This entry holds the band gaps of 15 crystals of space group Cm, as calculated with mBJ in VASP. The crystal structures had been relaxed with r2SCAN before these calculations. The mean atomic mass column comes from the formulas, not from the calculations.

```
crystal      mean atomic mass (u)  band gap (eV)
Ge2Sb2Te4Se                 108.7           0.31
In3SbAsP                     95.4           0.48
AlGa5Sb4As2                  84.4           0.80
SiGe2Sn                      73.0           0.58
Ga3SbAsP                     72.8           1.24
Al3SbAsP                     51.4           1.50
TaNb3N4O4                    48.3           2.45
LuAlGa2O6                    43.7           4.43
B3SbAsP                      43.3           1.18
MgGe2SnN4                    43.0           1.86
MgZnGe2O4                    37.4           1.82
Ga3AlN4                      36.5           3.50
CaZrO3                       35.9           4.18
TiGeN2O                      32.9           3.05
B6AsP5                       24.6           1.89
```

Crystals with a higher mean atomic mass tend to have a smaller band gap, though not in every case. LuAlGa2O6 and B6AsP5 go against this tendency. LuAlGa2O6 has the higher mean atomic mass (43.7 u against 24.6 u), yet its band gap is larger (4.43 eV against 1.89 eV). Comparing TaNb3N4O4 with MgZnGe2O4 gives one more exception. The band gap of TaNb3N4O4 is larger than that of MgZnGe2O4 (2.45 eV and 1.82 eV), even though TaNb3N4O4 has the higher mean atomic mass (48.3 u and 37.4 u). Of all entries, LuAlGa2O6 shows the largest band gap (4.43 eV) and Ge2Sb2Te4Se the smallest (0.31 eV). Whether all of these crystals can be made is not something these calculations can tell. Some exist only on paper.